Values of minimum direct gap, electron affinity and ionisation energy in films with (100) faces that contain sulfur

All values in the table were calculated with PBEsol using VASP 6.6.1. They cover the minimum direct gap, electron affinity and ionisation energy of 12 films with (100) faces that contain sulfur.

```
crystal         crystal structure                     film  minimum direct gap (eV)  electron affinity (eV)  ionisation energy (eV)
TiCdCu2S4(100)              I-42m                    5.4 Å                    1.517                     4.7                     6.0
CsCSN(100)                   Pnma                    4.0 Å                    4.361                     1.5                     5.9
Zn2CdSeS2(100)               Imm2                    3.9 Å                    2.323                     3.5                     5.8
Na2AgH3S3(100)                  –  11 Å, Ag at the surface                    1.680                     4.0                     5.7
Mg3TeSeS(100)                Imm2                    6.4 Å                    2.099                     3.3                     5.4
In2SeS(100)                Pmn2_1                    6.1 Å                    0.747                     4.7                     5.4
Cd2PbS3(100)                 Imm2                    8.4 Å                    1.849                     3.3                     5.1
CuSbS2(100)                  Pnma                    6.0 Å                    0.339                     4.8                     5.0
NaHS(100)                       –  11 Å, Na at the surface                    2.996                     2.0                     5.0
In2TeS(100)                Pmn2_1                    6.3 Å                    0.254                     4.8                     5.0
RbKS3(100)                 Cmc2_1                   11.0 Å                    1.421                     3.2                     4.7
Si5S2O8(100)                    –   10 Å, S at the surface                    1.457                     3.8                     4.4
```

Across the table, the electron affinity largely falls as the minimum direct gap rises. The trend does not hold for Zn2CdSeS2(100) compared with RbKS3(100). With a minimum direct gap of 2.323 eV against 1.421 eV, Zn2CdSeS2(100) still has the larger electron affinity, 3.5 eV against 3.2 eV. CsCSN(100) has the largest minimum direct gap in the table (4.361 eV), and In2TeS(100) has the smallest minimum direct gap (0.254 eV).